# Calculated Debye temperature and Young's modulus of crystals that contain oxygen

The Debye temperature and Young's modulus reported here for 10 crystals that contain oxygen are calculated values. I obtained them with SevenNet-l3i5, as implemented in SevenNet, and list them in the table.

```json
[
  {"crystal": "Tl2CO (P3m1)", "elastic Debye temperature (K)": 203, "Young's modulus (GPa)": 67},
  {"crystal": "YTiO3 (R3c)", "elastic Debye temperature (K)": 455, "Young's modulus (GPa)": 132},
  {"crystal": "TaNb2CO2 (Cm)", "elastic Debye temperature (K)": 464, "Young's modulus (GPa)": 257},
  {"crystal": "LuScAl2O6 (P3m1)", "elastic Debye temperature (K)": 442, "Young's modulus (GPa)": 121},
  {"crystal": "BaSrNb2O6 (P4/mmm)", "elastic Debye temperature (K)": 481, "Young's modulus (GPa)": 190},
  {"crystal": "MnCu3O4 (Fmmm)", "elastic Debye temperature (K)": 296, "Young's modulus (GPa)": 62},
  {"crystal": "Ba2ScSnO6 (Fm-3m)", "elastic Debye temperature (K)": 451, "Young's modulus (GPa)": 171},
  {"crystal": "SrTiO3 (cubic perovskite)", "elastic Debye temperature (K)": 642, "Young's modulus (GPa)": 249},
  {"crystal": "LiScO2 (R-3m)", "elastic Debye temperature (K)": 628, "Young's modulus (GPa)": 147},
  {"crystal": "Mg2GeSnO6 (R3)", "elastic Debye temperature (K)": 630, "Young's modulus (GPa)": 232}
]
```

The calculated Debye temperature is lowest for Tl2CO, with 203 K, and highest for SrTiO3, with 642 K. The Debye temperature and the Young's modulus broadly go together in this table. A higher Debye temperature usually comes with a higher Young's modulus. An exception is LiScO2: its Debye temperature of 628 K is higher than that of TaNb2CO2 (464 K), but its Young's modulus is lower, 147 GPa compared with 257 GPa.